Young's modulus and effective hole mass of crystals that contain phosphorus

The Young's modulus and effective hole mass shown below for 9 crystals that contain phosphorus were calculated with PBEsol, with every run done in VASP 6.6.1.

```
crystal,Young's modulus (GPa),hole mass (mₑ)
CsZnP (P-6m2),61.95,0.241
In5AsP4 (I-4),80.53,0.078
Al4Ga2As5P (P3m1),102.94,0.212
Al5As4P (R3m),103.12,0.263
Al5As3P2 (I-4m2),106.43,0.295
Ga3As2P (Imm2),115.31,0.118
Al3Ga2AsP4 (R3m),118.29,0.307
AlBSbP (P3m1),143.56,0.275
Al2GaBP2N2 (Pm),187.24,0.384
```

In this set, a larger effective hole mass generally comes with a higher Young's modulus, although the relation is not strict. CsZnP goes against the trend when set beside Ga3As2P. Its effective hole mass is larger, 0.241 mₑ against 0.118 mₑ, while its Young's modulus is lower, 61.95 GPa against 115.31 GPa. The 6 crystals that contain aluminium have a mean Young's modulus of 126.93 GPa, compared with 85.93 GPa for the rest. At the two ends of the Young's modulus range stand Al2GaBP2N2, at the top with 187.24 GPa, and CsZnP, at the bottom with 61.95 GPa.